How crystals that contain tin compare in volume per atom and formation energy

For 16 crystals that contain tin, we calculated the volume per atom and formation energy. The calculations used MACE-MPA-0 and were carried out in MACE 0.3.16. The mean atomic mass is not a computed result. It follows directly from each formula.

```
crystal      structure  volume per atom (Å³)  formation energy (eV/atom)  mean atomic mass (u)
Mg3SnO4             Cm                 13.90                      −2.341                 31.95
Cu4SiSnO8          I-4                 12.50                      −1.198                 37.78
KYSn2O6           Amm2                 13.69                      −2.186                 46.14
Zr2Sn3O10         Cmmm                 12.94                      −2.457                 46.57
Sr3ZrSn2O9        Cmmm                 14.18                      −2.682                 49.03
Ca2SnPbO6         Pmm2                 15.82                      −2.013                 50.21
Si3Ge2Sn3C4         Cm                 16.73                       0.442                 52.81
Mn6GeSnC2       P4/mmm                 11.94                      −0.128                 54.50
Rb2SnCl6        P4/mnc                 31.84                      −1.621                 55.82
Ba3CdSn4O12       Pmm2                 14.24                      −2.084                 59.56
Zn5SnSe3S3        P3m1                 23.90                      −0.649                 64.89
Hf3SnO8            P-1                 14.20                      −3.217                 65.18
VGe2Sn           P-4m2                 26.61                       0.503                 78.73
CuAgPtSn         F-43m                 16.90                      −0.117                121.30
SnSb2Te4         I-4m2                 34.01                      −0.114                124.66
CuAu3Sn4          Pmma                 22.86                      −0.130                141.16
```

Of all the crystals here, SnSb2Te4 has the largest volume per atom, at 34.01 Å³. Mn6GeSnC2 has the smallest, at 11.94 Å³. There is a clear tendency here. The volume per atom is usually larger when the mean atomic mass is higher. Mn6GeSnC2 and Mg3SnO4 go against this tendency. Mn6GeSnC2 has the higher mean atomic mass, 54.50 u against 31.95 u. Yet its volume per atom is smaller, 11.94 Å³ against 13.90 Å³. The 8 crystals that contain oxygen have a mean volume per atom of 13.93 Å³. The others average 23.10 Å³. Take Zn5SnSe3S3 and Hf3SnO8. Their mean atomic mass is almost equal, at 64.89 u and 65.18 u. Yet the volume per atom is 23.90 Å³ for one and 14.20 Å³ for the other.